**Minimum direct gaps of crystals of 5 elements**

This table summarises the minimum direct gaps of 11 crystals of 5 elements. The values are not measured but were calculated with HSE06@PBE in GPAW. These calculations start from structures that had already been relaxed with PBEsol. Unlike the other quantities, the mean atomic mass is not calculated but derived from the chemical formula.

```
crystal	minimum direct gap (eV)	mean atomic mass (u)
Ba3SrTaNbO9 (P3m1)	5.112	61.16
BaZrHfPbO6 (I-4)	5.067	71.02
HfSiGeSnO8 (I-4m2)	4.778	43.83
Mg4ZrSi2SnN8 (P1)	4.139	29.71
Zn4Si2GeSnN8 (P1)	3.317	38.82
BaNaZrBiO6 (F-43m)	3.195	55.65
Cd4Si2GeSnN8 (P1)	2.261	50.58
NaLiIn4Ag2S8 (C2)	2.202	60.09
Zr2HfSi2GeN8 (Cm)	1.971	42.99
Na6AsPSe4S4 (P1)	1.961	43.00
Zn8Cd2TeSeS8 (Pm)	1.555	60.55
```

- The minimum direct gap is largest for Ba3SrTaNbO9, at 5.112 eV, and smallest for Zn8Cd2TeSeS8, at 1.555 eV.
- The table offers no clear connection between the minimum direct gap of a crystal and its mean atomic mass.
- Of the crystals in the table, 4 contain oxygen. Their mean minimum direct gap is 4.538 eV, while that of the remaining crystals is 2.487 eV.